The maximum shift of a host atom, defect formation energy and outward shift of the neighbours shown below were computed for 13 tantalum vacancies using PBE in GPAW 26.7.0.

```
crystal     crystal structure                                                      defect  max. shift of a host atom (Å)  defect formation energy (eV)  mean outward shift of neighbours (Å)
Ta2VOs                Heusler                                Ta vacancy, cell of 31 atoms                           0.11                         4.415                                   0.0
HfTaNbC3                 P3m1                                Ta vacancy, cell of 23 atoms                           0.08                         5.772                                   0.1
TaSiAs                 P4/nmm                                Ta vacancy, cell of 23 atoms                           0.09                         3.119                                   0.0
TiTa3C4                  Pmmm                  Ta vacancy (site 1 of 2), cell of 31 atoms                           0.06                         4.607                                   0.0
TaNb3C4                 P-6m2                                Ta vacancy, cell of 31 atoms                           0.11                         4.576                                   0.1
HfTaC2                   R-3m                                Ta vacancy, cell of 31 atoms                           0.07                         5.705                                   0.1
Ta10Si3Ge3               Fmm2  Ta vacancy (next to 2 Ge, 3 Si and 6 Ta), cell of 31 atoms                           0.39                         2.624                                   0.0
Ta4MnS8              P6_3/mmc                  Ta vacancy (site 2 of 2), cell of 25 atoms                           0.19                         4.591                                   0.1
TaV2              cubic Laves                                Ta vacancy, cell of 23 atoms                           0.08                         5.054                                   0.0
BaTaS3               P6_3/mmc                                Ta vacancy, cell of 29 atoms                           0.39                         1.874                                   0.1
TaC               zinc blende                                Ta vacancy, cell of 31 atoms                           0.15                         4.097                                   0.2
TaSi3C4                  P3m1                                Ta vacancy, cell of 31 atoms                           0.18                         3.421                                   0.1
TaNbC2                   R-3m                                Ta vacancy, cell of 27 atoms                           0.12                         4.104                                   0.0
```

Among these crystals, the Ta vacancy in HfTaNbC3 has the highest defect formation energy, at 5.772 eV, while the Ta vacancy in BaTaS3 has the lowest, at 1.874 eV. Crystals with a larger maximum shift of a host atom tend to have a lower defect formation energy.

Not every pair follows this pattern. Although the Ta vacancy in Ta4MnS8 has a larger maximum shift of a host atom than the Ta vacancy in TaSiAs, 0.19 Å versus 0.09 Å, its defect formation energy of 4.591 eV is higher than that of the Ta vacancy in TaSiAs, which is 3.119 eV. The mean defect formation energy is 3.055 eV among the 3 crystals that contain silicon and 4.479 eV among the remaining ones.